This table gives calculated formation energy, bulk modulus, elastic constant C11 and shear modulus for 6 crystals that contain niobium. The calculations used PBEsol and were run in VASP 6.6.1.

| crystal | structure | formation energy (eV/atom) | bulk modulus (GPa) | C11 (GPa) | shear modulus (GPa) |
|---|---|---|---|---|---|
| HfNbSi2 | P4/mmm | -0.41 | 142.4 | 211.12 | 53 |
| Ti2NbAl3 | P-3m1 | -0.28 | 122.7 | 211.15 | 55 |
| NbRhGe | half-Heusler | -0.59 | 192.6 | 265.68 | 75 |
| NbMnAlCo | F-43m | -0.37 | 218.6 | 376.57 | 112 |
| Ta5NbN6 | P-62m | -1.37 | 332.1 | 558.69 | 195 |
| Nb6C5N | P-31m | -0.69 | 320.3 | 571.21 | 144 |

Of the crystals listed, Ti2NbAl3 has the highest formation energy, at -0.28 eV/atom, and Ta5NbN6 has the lowest, at -1.37 eV/atom. In most cases, a crystal with a higher bulk modulus than another has the lower formation energy of the two. Compared with HfNbSi2, NbMnAlCo has a higher bulk modulus (218.6 GPa versus 142.4 GPa) but a higher formation energy (-0.37 eV/atom versus -0.41 eV/atom), contrary to the general pattern.